## Calculated values for films that contain arsenic, ionisation energy and electron affinity

The following table gives calculated ionisation energy and electron affinity for 6 films that contain arsenic. The calculations used HSE06 and were carried out in VASP. The structures used here were first relaxed with PBE. The tabulated values were then calculated on those fixed structures.

```
crystal            crystal structure                     film  ionisation energy (eV)  electron affinity (eV)
CaMg2BiAs(11-20)                   –  10 Å, As at the surface                   4.160                    3.03
LiCdAs(110)             half-Heusler                    8.9 Å                   4.598                    3.41
GaIn2As3(11-20)                 P3m1                    4.3 Å                   5.574                    3.42
AlIn2SbAs2(11-20)               P3m1                    4.4 Å                   5.599                    3.43
AlGa2As3(11-20)                 P3m1                    8.1 Å                   5.550                    3.79
Al2GaAs2P(100)                  Imm2                    8.0 Å                   5.852                    3.89
```

Sorting by electron affinity and by ionisation energy gives broadly similar orders, since crystals with a larger electron affinity tend to have a higher ionisation energy. A counterexample: AlGa2As3(11-20) (electron affinity 3.79 eV, ionisation energy 5.550 eV) and GaIn2As3(11-20) (electron affinity 3.42 eV, ionisation energy 5.574 eV). The electron affinity of AlGa2As3(11-20) is larger, yet its ionisation energy is lower. The 3 crystals that contain aluminium have a mean electron affinity of 3.70 eV. The others average 3.29 eV. Of the crystals listed, Al2GaAs2P(100) has the largest electron affinity (3.89 eV) and CaMg2BiAs(11-20) has the smallest electron affinity (3.03 eV).